# Calculated volume per atom and formation energy for crystals of space group I-42d

We now look at 8 crystals of space group I-42d. Their volume per atom and formation energy, as given below, come from MACE-MPA-0+D3(BJ) calculations carried out in MACE. The mean atomic mass is simply worked out from the formula, so it is not a result of the calculations.

```
crystal  mean atomic mass (u)  volume per atom (Å³)  formation energy (eV/atom)
SnS2                     60.9                  26.2                       -0.43
AlAgSe2                  73.2                  24.3                       -0.59
NaAlSe2                  52.0                  24.8                       -1.05
CO2                      14.7                   7.9                       -1.11
SnO2                     50.2                  22.0                       -1.49
GeO2                     34.9                  16.3                       -1.81
Lu2MgS4                  71.8                  18.7                       -1.98
SiO2                     20.0                  14.8                       -2.99
```

The highest formation energy in the table belongs to SnS2 (-0.43 eV/atom). The lowest formation energy belongs to SiO2 (-2.99 eV/atom). Crystals with a higher formation energy mostly have a larger volume per atom as well, although this is a tendency rather than a strict rule. An exception appears with CO2 and Lu2MgS4. The volume per atom of CO2 is smaller (7.9 Å³, against 18.7 Å³ for Lu2MgS4), even though CO2 has the higher formation energy (-1.11 eV/atom, against -1.98 eV/atom). If we separate out the 4 crystals that contain oxygen, their formation energy averages -1.85 eV/atom. For the rest, the average is -1.01 eV/atom.